Computed change in volume per atom, maximum atomic spin moment and distance to the site's neighbours of selected point defects in crystals that contain vanadium

Table contents: change in volume per atom, maximum atomic spin moment and distance to the site's neighbours of 21 point defects in crystals that contain vanadium, from PBEsol calculations performed with VASP 6.6.1.

| crystal | crystal structure | defect | change in volume (%) | max. spin moment of an atom (μB) | mean distance to neighbours (Å) |
|---|---|---|---|---|---|
| VO2 | P4_2/mnm | 25% Bi | 14.5 | 0.833 | 2.22 |
| LiVO3 | R-3 | 12.5% Pb | 7.0 | 0.555 | 2.38 |
| VO | rock salt | Sn-doped, cell of 32 atoms | 5.3 | 1.991 | 2.33 |
| Mg3VN3 | Cmcm | S-doped, cell of 28 atoms | 4.5 | 0.637 | 2.18 |
| Ti3VO8 | Cmmm | Sc-doped, cell of 24 atoms | 2.0 | 0.557 | 2.07 |
| VCr2O6 | P4_2/mnm | Nb-doped, cell of 36 atoms | 1.9 | 2.278 | 1.96 |
| VCrSiC | R3m | 14.3% Ta | 1.9 | 0.021 | 2.18 |
| Mg4VN4 | P-43m | 25% C | 1.6 | 0.000 | 2.19 |
| NbVO4 | Imm2 | 6.25% F | 1.6 | 1.686 | 2.13 |
| VCoSb | half-Heusler | W-doped, cell of 24 atoms | 1.1 | 1.418 | 2.43 |
| VFeRu2 | Heusler | Mo-doped, cell of 32 atoms | 0.8 | 2.897 | 2.60 |
| TiVO3 | R3c | Mn-doped, cell of 40 atoms | 0.5 | 3.985 | 2.09 |
| TiVAl2O6 | R-3 | Ru-doped, cell of 40 atoms | -0.1 | 2.114 | 2.07 |
| V3Al | Pm-3n | Zn-doped, cell of 32 atoms | -0.4 | 0.001 | 2.66 |
| VAl3 | I4/mmm | 11.1% Cr | -0.4 | 0.715 | 2.73 |
| VNiSi | half-Heusler | 12.5% Fe | -0.5 | 0.789 | 2.32 |
| Rb2KVF6 | Fm-3m | 8.33% O | -0.5 | 1.837 | 1.65 |
| V3WO8 | Pmm2 | 6.25% N | -0.8 | 1.268 | 1.87 |
| VTl3Se4 | I-43m | 6.25% As | -1.0 | 0.170 | 2.36 |
| Ti3VSi4 | Pmmm | 16.7% Mn | -2.0 | 1.890 | 2.68 |
| VPbO3 | P4mm | 16.7% N | -5.5 | 0.480 | 1.66 |

VAl3 with 11.1% Cr has the largest distance to the site's neighbours in the table (2.73 Å), and Rb2KVF6 with 8.33% O has the smallest distance to the site's neighbours (1.65 Å). Within this table, distance to the site's neighbours does not follow maximum atomic spin moment in any evident way. Mean distance to the site's neighbours: 2.49 Å for the 3 crystals that contain aluminium, 2.18 Å for the rest.